I ran PBE calculations in GPAW 26.7.0 for 6 crystals that contain scandium, and the table below gives the effective hole mass and minimum direct gap that came out of them. I should add that the structures used here had already been relaxed with r2SCAN. The mean atomic mass follows from the formula of each crystal and is not one of the calculated results.

| crystal | structure | hole mass (mₑ) | mean atomic mass (u) | minimum direct gap (eV) |
|---|---|---|---|---|
| ScTaO4 | Cmmm | 2.14 | 48.3 | 2.638 |
| ScAgO2 | R-3m | 0.68 | 46.2 | 2.808 |
| Sr2ScTaO6 | P4/mmm | 1.48 | 49.7 | 1.512 |
| Sc2BeP2S | P-6m2 | 0.39 | 32.2 | 1.138 |
| ScTlSe2 | R-3m | 0.24 | 101.8 | 1.086 |
| ScCdS2Cl | P2/m | 0.53 | 51.4 | 1.165 |

The largest minimum direct gap belongs to ScAgO2 and the smallest minimum direct gap belongs to ScTlSe2, with values of 2.808 eV and 1.086 eV. The effective hole mass follows the minimum direct gap fairly well, in the sense that crystals whose minimum direct gap is larger mostly have a larger effective hole mass too. Not every pair fits, though. ScAgO2 has a minimum direct gap of 2.808 eV and ScTaO4 one of 2.638 eV, so ScAgO2 is the one with the larger minimum direct gap, and still its effective hole mass of 0.68 mₑ is smaller than the 2.14 mₑ of ScTaO4. Among the crystals that contain oxygen, of which there are 3, the mean minimum direct gap comes to 2.319 eV. The other crystals have a mean of 1.130 eV.